## The density of states near the Fermi level and work function of films with (11-20) faces

Here we collect calculated values of the density of states near the Fermi level and work function for 7 films with (11-20) faces. Every value comes from PBEsol calculations run in SIESTA. Note for reference: the atomic positions and cells were relaxed with PBE before these calculations were run.

| crystal | crystal structure | film | DOS within 0.2 eV of the Fermi level (states/eV per atom) | work function (eV) |
|---|---|---|---|---|
| ScAl2P3(11-20) | P-6m2 | 5.4 Å | 0.361 | 4.4 |
| Li2ZnSi3(11-20) | P3m1 | 6.1 Å | 0.361 | 4.2 |
| Zn2Cu5(11-20) | R-3m | 6.6 Å | 0.370 | 3.9 |
| Nb2CN(11-20) | R-3m | 4.7 Å | 0.583 | 3.9 |
| TaNbN2(11-20) | P-6m2 | 4.5 Å | 0.727 | 3.8 |
| HfTaNb2N4(11-20) | P3m1 | 4.5 Å | 0.723 | 3.6 |
| ScTaC2(11-20) | R-3m | 6.4 Å | 0.188 | 3.2 |

Of the crystals listed, ScAl2P3(11-20) has the largest work function (4.4 eV) and ScTaC2(11-20) the smallest (3.2 eV). Sorting the crystals by density of states near the Fermi level does not bring any clear order to the work function. The mean work function is 3.5 eV among the 3 crystals that contain tantalum and 4.1 eV among those that do not.